### Debye temperature, volume per atom and elastic constant C11 of crystals of three elements

Debye temperature, volume per atom and elastic constant C11 were calculated for 13 crystals of three elements with PET-OMAD-S in UPET and are collected below.

```json
[
  {"crystal": "In3AsN2", "structure": "I-4m2", "elastic Debye temperature (K)": 266.6, "volume per atom (Å³)": 19.127, "C11 (GPa)": 131.0},
  {"crystal": "Cd2HgSe3", "structure": "P3m1", "elastic Debye temperature (K)": 162.9, "volume per atom (Å³)": 28.359, "C11 (GPa)": 75.2},
  {"crystal": "Cu2AgAu", "structure": "P4/mmm", "elastic Debye temperature (K)": 246.6, "volume per atom (Å³)": 14.082, "C11 (GPa)": 193.9},
  {"crystal": "Zn3CdO4", "structure": "P3m1", "elastic Debye temperature (K)": 326.1, "volume per atom (Å³)": 12.781, "C11 (GPa)": 167.2},
  {"crystal": "NaNO3", "structure": "R-3c", "elastic Debye temperature (K)": 371.3, "volume per atom (Å³)": 12.486, "C11 (GPa)": 60.1},
  {"crystal": "In3Sb2As", "structure": "I-4m2", "elastic Debye temperature (K)": 203.8, "volume per atom (Å³)": 32.398, "C11 (GPa)": 79.0},
  {"crystal": "Na3AsSe4", "structure": "I-43m", "elastic Debye temperature (K)": 145.0, "volume per atom (Å³)": 24.231, "C11 (GPa)": 42.8},
  {"crystal": "NaSbF6", "structure": "Fm-3m", "elastic Debye temperature (K)": 221.9, "volume per atom (Å³)": 18.788, "C11 (GPa)": 50.4},
  {"crystal": "Mg4SnN4", "structure": "P-43m", "elastic Debye temperature (K)": 623.7, "volume per atom (Å³)": 13.117, "C11 (GPa)": 227.4},
  {"crystal": "KScO2", "structure": "R-3m", "elastic Debye temperature (K)": 586.3, "volume per atom (Å³)": 13.428, "C11 (GPa)": 220.8},
  {"crystal": "ZnCd3Te4", "structure": "P-4m2", "elastic Debye temperature (K)": 171.4, "volume per atom (Å³)": 32.619, "C11 (GPa)": 66.1},
  {"crystal": "TiB12C2", "structure": "R-3m", "elastic Debye temperature (K)": 1236.6, "volume per atom (Å³)": 7.643, "C11 (GPa)": 448.5},
  {"crystal": "CaPdTe", "structure": "I4_1md", "elastic Debye temperature (K)": 193.0, "volume per atom (Å³)": 24.538, "C11 (GPa)": 86.5}
]
```

Crystals with a higher Debye temperature mostly have a smaller volume per atom. In3Sb2As vs Na3AsSe4: the Debye temperature of In3Sb2As is higher (203.8 K vs 145.0 K), its volume per atom larger (32.398 Å³ vs 24.231 Å³). Contrary to the trend. The highest Debye temperature belongs to TiB12C2 (1236.6 K) and the lowest to Na3AsSe4 (145.0 K).